Crystals of space group Pmn2_1 that contain hydrogen: calculated minimum direct gap, minimum optical phonon frequency, lattice parameter c and volume per atom

The table below lists the minimum direct gap, minimum optical phonon frequency, lattice parameter c and volume per atom of 6 crystals of space group Pmn2_1 that contain hydrogen, as calculated with PBEsol in the unnamed code.

```json
[
  {"crystal": "SrCaH4", "minimum direct gap (eV)": 3.5, "min. optical phonon at Γ (cm⁻¹)": 93.3, "c (Å)": 6.935, "volume per atom (Å³)": 12.8},
  {"crystal": "YHO2", "minimum direct gap (eV)": 5.0, "min. optical phonon at Γ (cm⁻¹)": 113.6, "c (Å)": 5.417, "volume per atom (Å³)": 11.3},
  {"crystal": "LuHO2", "minimum direct gap (eV)": 4.4, "min. optical phonon at Γ (cm⁻¹)": 82.6, "c (Å)": 5.341, "volume per atom (Å³)": 10.7},
  {"crystal": "InHO2", "minimum direct gap (eV)": 2.0, "min. optical phonon at Γ (cm⁻¹)": 100.8, "c (Å)": 5.294, "volume per atom (Å³)": 9.9},
  {"crystal": "GaHO2", "minimum direct gap (eV)": 3.4, "min. optical phonon at Γ (cm⁻¹)": 151.1, "c (Å)": 4.904, "volume per atom (Å³)": 7.8},
  {"crystal": "AlHO2", "minimum direct gap (eV)": 6.0, "min. optical phonon at Γ (cm⁻¹)": 275.4, "c (Å)": 4.710, "volume per atom (Å³)": 7.0}
]
```

Of the crystals in the table, SrCaH4 has the largest lattice parameter c, at 6.935 Å, and AlHO2 has the smallest, at 4.710 Å. The order of the crystals by lattice parameter c matches their order by volume per atom in every position. Substituting one element by its heavier group neighbours increases the lattice parameter c step by step (AlHO2 4.710 Å, GaHO2 4.904 Å, InHO2 5.294 Å).